### Elastic constant C44, minimum optical phonon frequency, bulk modulus and elastic constant C11 in a set of crystals that contain rhenium

The following table gives the elastic constant C44, minimum optical phonon frequency, bulk modulus and elastic constant C11 for 10 crystals that contain rhenium. The values are results of PET-OMAD-S calculations run in UPET.

```
crystal   structure  C44 (GPa)  min. optical phonon at Γ (cm⁻¹)  bulk modulus (GPa)  C11 (GPa)
ReTeS         F-43m         47                               86               86.50        126
CrReO6         P4mm         50                              −69              116.32        336
Re5As4         I4/m         59                              104              140.81        175
ReWO6        P4/mbm         64                               37              167.54        274
Re3As2S3      P-62m         50                               78              173.91        327
ReMoO6         P4mm         67                               49              223.03        372
ReO3      ReO3 type         72                              358              246.62        642
NbRe2     CdI2 type         85                              120              291.40        430
Re2Si        I4/mmm        168                              167              300.51        451
ReB2       P6_3/mmc        257                              147              323.47        587
```

The minimum optical phonon frequency ranges from −69 cm⁻¹ for CrReO6 to 358 cm⁻¹ for ReO3. The data suggest that minimum optical phonon frequency and bulk modulus are linked, in the sense that a higher bulk modulus is mostly found together with a higher minimum optical phonon frequency. The trend does not hold for all pairs. The minimum optical phonon frequency of ReTeS is higher than that of ReWO6 (86 cm⁻¹ against 37 cm⁻¹), but its bulk modulus is lower (86.50 GPa against 167.54 GPa). In the phonon table above, a negative frequency denotes an imaginary mode, which indicates that the structure is not stable in this form.